## Density of states near the Fermi level, defect formation energy and outward shift of the neighbours of point defects in crystals that contain tellurium

We used VASP with rev-vdW-DF2 to calculate the density of states near the Fermi level, defect formation energy and outward shift of the neighbours of 13 point defects in crystals that contain tellurium. The table shows the values.

```
crystal	crystal structure	defect	DOS within 0.4 eV of the Fermi level (states/eV per atom)	defect formation energy (eV)	mean outward shift of neighbours (Å)
HfTeSe	P3m1	Se vacancy, cell of 26 atoms	0.41	3.80	0.33
MoTeS	P3m1	Mo vacancy (site 2 of 4), cell of 35 atoms	0.29	3.77	-0.01
Hf4TeSe7	P3m1	Se vacancy (site 7 of 7), cell of 35 atoms	0.33	3.69	0.33
Mo2Te3Se	P2_1/m	Se vacancy, cell of 23 atoms	0.44	3.33	-0.04
ZrMoTe2Se2	Pm	Se vacancy (site 2 of 2), cell of 23 atoms	0.56	2.69	-0.09
NiTeSe	P3m1	Se vacancy, cell of 26 atoms	0.54	1.35	0.18
Pt2TeSeS2	P3m1	Pt-on-Se antisite, cell of 24 atoms	0.24	0.93	-0.04
ZrPbTe3	R3m	Te vacancy (site 3 of 3), cell of 34 atoms	0.34	0.87	-0.25
GaGe2SbTe5	P3m1	Ga-on-Ge antisite (site 1 of 2), cell of 36 atoms	0.37	-0.21	-0.02
PtSnTe4	P2/m	Pt-on-Sn antisite, cell of 24 atoms	0.41	-0.54	-0.25
TiWMo2Te8	P3m1	Ti-on-Mo antisite (site 1 of 2), cell of 36 atoms	0.46	-0.63	0.02
HfNbTe4	P-6m2	Hf-on-Nb antisite, cell of 24 atoms	0.60	-0.65	0.06
Sc2GaAuTe5	P3m1	Sc-on-Au antisite, cell of 36 atoms	0.37	-3.06	0.00
```

The defect formation energy shows no clear trend with the outward shift of the neighbours. Averaged over the 3 crystals that contain hafnium, the outward shift of the neighbours is 0.24 Å. The other crystals average -0.05 Å.

The defects carry no charge. Their energies refer to atoms exchanged with the pure elements.